Mean nearest-neighbour distance and density for a set of crystals of four elements

For this exercise we computed the mean nearest-neighbour distance and density of 13 crystals of four elements with PET-MAD-S 1.6, using UPET, and collected the results in the following table. Keep in mind that the mean atomic mass needs no calculation at all: the formula alone determines it.

```
crystal      structure  mean atomic mass (u)  mean nearest-neighbour distance (Å)  density (g/cm³)
ZrSiGeO6            P2                  32.0                                 1.69              2.9
AlGaTeS2            Cc                  57.7                                 2.34              3.7
CuSbS2O8            Pm                  31.5                                 1.57              4.0
MoSnO4F2          Pmmm                  39.6                                 1.90              4.3
TiCrAlC          P-3m1                  34.7                                 2.19              4.7
Mg2AlTlI8         Cmmm                 107.9                                 2.89              4.7
Na3In2CoO6        C2/m                  37.8                                 2.11              5.5
Cd3Hg2Se2S3        R3m                  99.3                                 2.58              6.1
GaIn3As2N2          Pm                  74.0                                 2.23              6.2
InAuSeS            R3m                 105.7                                 2.74              8.3
Ti2Ta2Si3Ge       Pmm2                  76.8                                 2.57              8.3
NbSnPbC           P3m1                 107.7                                 2.31              8.5
Ca3Hf3Pb2C2      P-4m2                 109.4                                 2.51              8.6
```

There is a general tendency in the table for the mean nearest-neighbour distance to increase as the mean atomic mass increases. You can see an exception in NbSnPbC and Ti2Ta2Si3Ge: NbSnPbC has the higher mean atomic mass of the two, 107.7 u compared with 76.8 u, and still its mean nearest-neighbour distance (2.31 Å) is smaller than that of Ti2Ta2Si3Ge (2.57 Å). Although the mean atomic mass of Mg2AlTlI8 (107.9 u) is close to that of NbSnPbC (107.7 u), the mean nearest-neighbour distance is 2.89 Å for Mg2AlTlI8 and 2.31 Å for NbSnPbC.